The table below lists formation energy, density of states near the Fermi level and Fermi velocity for 10 crystals of two elements. All values were calculated with r2SCAN in VASP 6.6.1.

| crystal | formation energy (eV/atom) | DOS within 0.2 eV of the Fermi level (states/eV per atom) | mean Fermi velocity (×10⁵ m/s) |
|---|---|---|---|
| TaB2 (P6/mmm) | −0.660 | 0.3 | 9.0 |
| Sc3Hf (P-6m2) | 0.015 | 1.7 | 2.1 |
| Mn3Sn (Cu3Au type) | −0.005 | 1.1 | 3.3 |
| AgW3 (Immm) | 0.606 | 0.6 | 4.3 |
| BaTl2 (P6/mmm) | −0.427 | 0.7 | 5.8 |
| ThCd2 (P6/mmm) | −0.221 | 0.8 | 4.9 |
| MgB2 (P6/mmm) | −0.189 | 0.2 | 8.8 |
| PdRu (CsCl type) | 0.544 | 1.0 | 5.1 |
| IrRu (P-3m1) | −0.020 | 0.8 | 5.4 |
| AlMo2 (I4/mmm) | −0.173 | 0.8 | 3.6 |

The density of states near the Fermi level ranges from 0.2 states/eV per atom for MgB2 to 1.7 states/eV per atom for Sc3Hf. As a general tendency, the density of states near the Fermi level is lower in crystals whose Fermi velocity is higher. IrRu and AgW3 go against this trend: IrRu has the higher Fermi velocity of the two (5.4 ×10⁵ m/s against 4.3 ×10⁵ m/s), yet its density of states near the Fermi level is higher (0.8 states/eV per atom against 0.6 states/eV per atom).